This section looks at 6 crystals of space group P6_3mc. For each of them, the bulk modulus and elastic constant C33 were calculated with r2SCAN+D3(BJ), using GPAW.

| crystal | bulk modulus (GPa) | C33 (GPa) |
|---|---|---|
| ZnHgS2 | 68.3 | 130.29 |
| ZnHgSe2 | 58.2 | 107.74 |
| NaSnP | 36.6 | 48.70 |
| NaHgP | 34.2 | 39.44 |
| Ga2TeSe | 28.7 | 32.65 |
| Al2TeSe | 27.6 | 30.88 |

The highest bulk modulus is found for ZnHgS2 and the lowest for Al2TeSe, with values of 68.3 GPa and 27.6 GPa. The order of the crystals by bulk modulus is the same as their order by elastic constant C33 for every crystal in the table. For the crystals that contain mercury, 3 in total, the mean bulk modulus is 53.6 GPa. For the rest it is 31.0 GPa.